For this report I calculated the distance to the site's neighbours and change in volume per atom of 9 point defects in crystals that contain sulfur with MACE-MPA-0+D3(BJ), using MACE 0.3.16, and the results are collected in the table.

\begin{tabular}{lrrrr}
\hline
crystal & crystal structure & defect & mean distance to neighbours (Å) & change in volume (\%) \\
\hline
Cu2AgPS4 & I-42m & Mn-doped, cell of 32 atoms & 2.362 & 1.192 \\
WMoSeS3 & P3m1 & 25\% Bi & 2.985 & 1.254 \\
ZnCu2GeS4 & I-42m & 12.5\% Cl & 2.591 & 2.601 \\
W4Se3S5 & P3m1 & V-doped, cell of 36 atoms & 2.416 & -0.142 \\
Sn4Se3S5 & Cm & Cl-doped, cell of 24 atoms & 2.764 & 1.139 \\
In8Te3Se3S2 & P3m1 & 4.17\% Si & 2.437 & -1.269 \\
Zn3HgTe2S2 & Cm & 25\% Br & 2.730 & -1.498 \\
ZrSn2S6 & P-3m1 & Ta-doped, cell of 36 atoms & 2.483 & -0.724 \\
W4Se7S & P3m1 & Fe-doped, cell of 36 atoms & 2.418 & -0.369 \\
\hline
\end{tabular}

The change in volume per atom ranges from -1.498 % for Zn3HgTe2S2 with 25% Br to 2.601 % for ZnCu2GeS4 with 12.5% Cl. The change in volume per atom and the distance to the site's neighbours do not seem to be related in any clear way here.